Calculated ionisation energy and band gap of films with (0001) faces

For this exercise we take 8 films with (0001) faces and tabulate their ionisation energy and band gap, values that were calculated with HSE06@PBE using GPAW. The calculations were done on structures relaxed beforehand with a separate method, r2SCAN.

```
crystal        crystal structure              film  ionisation energy (eV)  band gap (eV)
ZnSnO3(0001)                 R-3             4.7 Å                   7.957           4.20
Lu2S3(0001)                 R-3c             9.0 Å                   7.809           3.59
MgSiO3(0001)                 R-3             4.6 Å                   5.735           4.67
SiGe(0001)                 P-6m2  19.3 Å, H-capped                   4.559           1.10
LaCl3(0001)               P6_3/m             4.4 Å                   9.246           7.22
SnO2(0001)                P3_221            10.4 Å                   8.710           3.45
Si3As3N(0001)             P6_3/m             7.7 Å                   5.081           1.12
SiO2(0001)                P3_221             7.3 Å                   9.803           5.63
```

The ionisation energy is highest for SiO2(0001), at 9.803 eV, and lowest for SiGe(0001), at 4.559 eV. As a rule, though not without exceptions, a higher ionisation energy goes together with a larger band gap in this table.

One exception is SnO2(0001) compared with MgSiO3(0001). Its ionisation energy of 8.710 eV exceeds the 5.735 eV of MgSiO3(0001), while its band gap of 3.45 eV is smaller than the 4.67 eV of MgSiO3(0001). Among the crystals, 4 contain silicon. Their mean ionisation energy is 6.295 eV, against 8.431 eV for the others.